For 18 crystals of space group P4/mmm I computed the density of states near the Fermi level, elastic constant C12 and Debye temperature with PBEsol in the unnamed code, and the results are collected in the table below.

| crystal | DOS within 0.2 eV of the Fermi level (states/eV per atom) | C12 (GPa) | elastic Debye temperature (K) |
|---|---|---|---|
| AgPt | 0.68 | 111.5 | 236.78 |
| TiGa | 0.70 | 72.8 | 459.16 |
| BaNaTi2O6 | 0.51 | 118.2 | 651.80 |
| ZrVSiC | 0.58 | 192.9 | 556.44 |
| HfTaNb2C4 | 0.31 | 118.8 | 658.71 |
| RuMo | 1.06 | 127.7 | 469.66 |
| ZrAl6W | 0.37 | 124.0 | 526.67 |
| Ta5W4Mo | 0.68 | 194.2 | 284.60 |
| CaPd5Se | 0.37 | 119.2 | 285.71 |
| TaAl5CuW | 0.38 | 152.1 | 468.21 |
| HfTa3C4 | 0.31 | 230.7 | 577.98 |
| NbMoGe4 | 0.32 | 132.0 | 517.20 |
| AlCu2Mo | 0.29 | 131.6 | 455.90 |
| CdPbSeS | 0.16 | 59.5 | 227.25 |
| TiTaB2 | 0.34 | 205.4 | 569.84 |
| Ta5Mo3 | 0.87 | 166.1 | 276.07 |
| HfTiAsC | 0.41 | 134.9 | 465.20 |
| HfZn2Ga | 0.28 | 86.0 | 360.24 |

The density of states near the Fermi level spans from 0.16 states/eV per atom for CdPbSeS up to 1.06 states/eV per atom for RuMo. Sorting by density of states near the Fermi level tells little about the elastic constant C12 here, as the two do not appear to be related.